**Mean nearest-neighbour distance and density across crystals that contain gallium**

Below are 14 crystals that contain gallium. The mean nearest-neighbour distance and density in the table come from PBE calculations run in VASP. The mean atomic mass is given by the composition, so it does not come out of the calculations. Expect slightly low densities here, since PBE usually gives volumes slightly larger than measured.

\begin{tabular}{lrrr}
\hline
crystal & mean nearest-neighbour distance (Å) & mean atomic mass (u) & density (g/cm³) \\
\hline
GaSbAsP (Pm) & 2.4972 & 74.34 & 4.786 \\
GaIn3As4 (Cm) & 2.5861 & 89.23 & 5.272 \\
Ga3In2Sb5 (C2) & 2.7305 & 104.76 & 5.355 \\
BaGa4Au3 (P4/mmm) & 2.7872 & 125.89 & 9.359 \\
Ga5In3SbAsP6 (Cm) & 2.4572 & 67.23 & 4.592 \\
Al2GaInAsP3 (Amm2) & 2.4207 & 50.79 & 3.707 \\
AlGaSbN (Pc) & 2.1199 & 58.12 & 5.174 \\
ScGaGeSe4 (I-4m2) & 2.6925 & 71.88 & 5.141 \\
AlGa4N5 (C2/m) & 2.0947 & 37.59 & 6.576 \\
Ga4Sb3As (Amm2) & 2.5965 & 89.89 & 5.251 \\
ScGa2InN4 (Pmmm) & 2.2155 & 44.41 & 6.570 \\
Sc5Ga2N7 (R-3m) & 2.2206 & 33.02 & 4.966 \\
AlGa7N8 (Cm) & 1.9464 & 39.19 & 5.601 \\
GaAuH2O4 (Pm) & 1.3951 & 41.59 & 7.357 \\
\hline
\end{tabular}

BaGa4Au3 has the largest mean nearest-neighbour distance in the table at 2.7872 Å, and GaAuH2O4 the smallest mean nearest-neighbour distance at 1.3951 Å. There is a tendency for the mean nearest-neighbour distance to be larger where the mean atomic mass is higher. The trend breaks for GaAuH2O4 and Sc5Ga2N7. Although GaAuH2O4 has the higher mean atomic mass of the two (41.59 u and 33.02 u), its mean nearest-neighbour distance is smaller, at 1.3951 Å against 2.2206 Å.